CP2K 2026.2 calculations at the LDA level gave the degree of spin polarisation near the Fermi level, net spin moment per atom and density of states near the Fermi level of 7 crystals of three elements shown in the table. All structures used here had previously been relaxed with PBEsol. Unlike the other columns, the mean atomic mass is not calculated but taken from the formula.

```
crystal,structure,degree of spin polarisation (%),net moment per atom (μB),DOS within 0.2 eV of the Fermi level (states/eV per atom),mean atomic mass (u)
MnFeCo2,P2/m,4.1,2.15,1.03,57
Mn3FeSi4,R3,41.3,0.36,0.76,42
MnNi3N,P4/mmm,17.1,0.80,0.99,49
MnCrAs2,Pnnm,0.7,1.25,0.63,64
TiVO4,Cmmm,95.1,0.17,0.47,27
MnCrBi2,Pnnm,22.7,1.61,0.60,131
MgMnGe,P4/nmm,25.6,0.69,0.53,51
```

With 95.1 %, TiVO4 has the highest degree of spin polarisation near the Fermi level in the table, while MnCrAs2 has the lowest, 0.7 %. The net spin moment per atom and the degree of spin polarisation near the Fermi level tend to change in opposite directions: crystals with a larger net spin moment per atom mostly have a lower degree of spin polarisation near the Fermi level. The trend is broken by MnFeCo2 and MnCrAs2. With 2.15 μB, MnFeCo2 has a larger net spin moment per atom than MnCrAs2 with 1.25 μB, but the degree of spin polarisation near the Fermi level of MnFeCo2 (4.1 %) is higher than that of MnCrAs2 (0.7 %).